# A table of point defects in crystals that contain magnesium with their defect formation energy and maximum gap near the Fermi level

In the table, 10 point defects in crystals that contain magnesium appear with their defect formation energy and maximum gap near the Fermi level. Each value was calculated with r2SCAN+D3(BJ) in the unnamed plane-wave code.

```
crystal,crystal structure,defect,defect formation energy (eV),max. gap near the Fermi level (eV)
Mg3Sb2,P-3m1,"Mg vacancy (6-fold site), cell of 44 atoms",2.23,0.6
Mg2Zn3TeSe4,R3m,"Te-on-Se antisite (site 4 of 4), cell of 40 atoms",1.08,1.2
MgSnO2,Pm,"Mg vacancy (site 1 of 3), cell of 23 atoms",5.40,1.2
KMgScN2,P-4m2,"Mg vacancy, cell of 39 atoms",4.81,1.6
MgZnCd2S4,P3m1,"S vacancy (next to 3 Cd and 1 Zn), cell of 31 atoms",3.02,1.9
MgZnO2,P3m1,"Mg-on-Zn antisite, cell of 36 atoms",-2.52,2.5
Mg2Al3GaO8,R-3m,"O vacancy (next to 3 Al and 1 Mg), cell of 27 atoms",7.36,2.8
Ba3MgTaNbO9,P3m1,"Ba vacancy (site 1 of 3), cell of 29 atoms",10.34,3.2
Mg2SiO4,spinel,"Si vacancy, cell of 55 atoms",17.00,4.8
MgCl2,CdI2 type,"Mg vacancy, +1% biaxial strain in the (0001) plane, cell of 26 atoms",8.74,6.0
```

In this set, the defect formation energy ranged from -2.52 eV for the Mg-on-Zn antisite in MgZnO2 to 17.00 eV for the Si vacancy in Mg2SiO4. When the crystals were compared by defect formation energy and by maximum gap near the Fermi level, a higher defect formation energy was mostly matched by a larger maximum gap near the Fermi level. For the Mg vacancy in MgSnO2 compared with the Mg-on-Zn antisite in MgZnO2, the tendency was reversed. The defect formation energy was 5.40 eV against -2.52 eV, while the maximum gap near the Fermi level was 1.2 eV against 2.5 eV, so the Mg vacancy in MgSnO2 had the higher defect formation energy and still the smaller maximum gap near the Fermi level. We split the table into the 3 crystals that contain zinc and the others. The mean defect formation energy was 0.53 eV for the first group and 7.98 eV for the second.

The defect energies were computed for neutral defects, with atoms exchanged with the pure elements.